# Calculated defect formation energy, outward shift of the neighbours and maximum shift of a host atom for oxygen vacancies

For 12 oxygen vacancies, the table gives the defect formation energy, outward shift of the neighbours and maximum shift of a host atom as calculated with PBE. The calculations were run in VASP.

```
crystal	crystal structure	defect	defect formation energy (eV)	mean outward shift of neighbours (Å)	max. shift of a host atom (Å)
ScGa3O6	P-3m1	O vacancy (next to 1 Ga and 3 Sc), cell of 29 atoms	4.881	-0.1	0.84
SiGeO4	C222_1	O vacancy (site 1 of 2), cell of 23 atoms	3.809	-0.3	0.65
TaNbO5	Pm	O vacancy (site 5 of 5), cell of 27 atoms	5.707	0.3	0.37
Ta3NbO10	Pm	O vacancy (site 2 of 10), cell of 27 atoms	5.499	0.1	0.28
BiSbAs2O10	P-1	O vacancy (site 2 of 5), cell of 27 atoms	1.752	-0.2	0.21
SrCaAl2O6	P4/mmm	O vacancy (site 2 of 2), cell of 29 atoms	-0.139	0.2	0.21
NaCuO	I4/mmm	O vacancy, cell of 35 atoms	3.933	-0.1	0.16
K3TaNb2O9	P4mm	O vacancy (site 3 of 6), cell of 29 atoms	5.592	0.1	0.10
Li2O	antifluorite	O vacancy, cell of 47 atoms	1.086	0.1	0.08
Mg4SiGeO8	Ima2	O vacancy (site 5 of 6), cell of 27 atoms	6.576	0.0	0.03
Mg2ZnO3	P-3m1	O vacancy (next to 6 Mg), +1.2% biaxial strain in the (0001) plane, cell of 23 atoms	6.644	0.0	0.01
MgO	rock salt	O vacancy, cell of 31 atoms	1.242	0.0	0.01
```

The lowest defect formation energy belongs to the O vacancy in SrCaAl2O6, at -0.139 eV. The highest belongs to the O vacancy in Mg2ZnO3, at 6.644 eV. In this table, the defect formation energy and the maximum shift of a host atom are not related in any clear way.